### Worked example with sheets that contain hafnium and their ionisation energy, minimum direct gap and electron affinity

Each row of the table below is one of 8 sheets that contain hafnium. The columns give the ionisation energy, minimum direct gap and electron affinity, which we calculated with r2SCAN in VASP. All structures had been relaxed with PBE+D3(BJ) before we ran the calculations described here.

```
crystal           form  ionisation energy (eV)  minimum direct gap (eV)  electron affinity (eV)
ZrHf2S6   single layer                    6.68                      1.6                    5.20
HfS2          2 layers                    6.64                      2.4                    5.17
Hf3TiS8       2 layers                    6.49                      0.9                    5.58
HfS3          2 layers                    6.19                      1.5                    4.79
Hf3Se2S4  single layer                    6.17                      1.3                    5.01
HfSe2     single layer                    5.81                      1.8                    4.96
Hf2TiSe6  single layer                    5.56                      0.2                    5.34
HfIN          3 layers                    5.23                      2.5                    4.02
```

When we sorted the crystals by electron affinity, the minimum direct gap mostly went the other way: where the electron affinity was larger, the minimum direct gap was usually smaller. Not all crystals followed this. Compared with HfS3, HfS2 had a larger electron affinity, 5.17 eV against 4.79 eV, and still a larger minimum direct gap, 2.4 eV against 1.5 eV. Of all the crystals, HfIN had the largest minimum direct gap (2.5 eV), while Hf2TiSe6 had the smallest (0.2 eV). We split the table into two groups. The 3 crystals that contain selenium had a mean minimum direct gap of 1.1 eV, and the rest had a mean of 1.8 eV.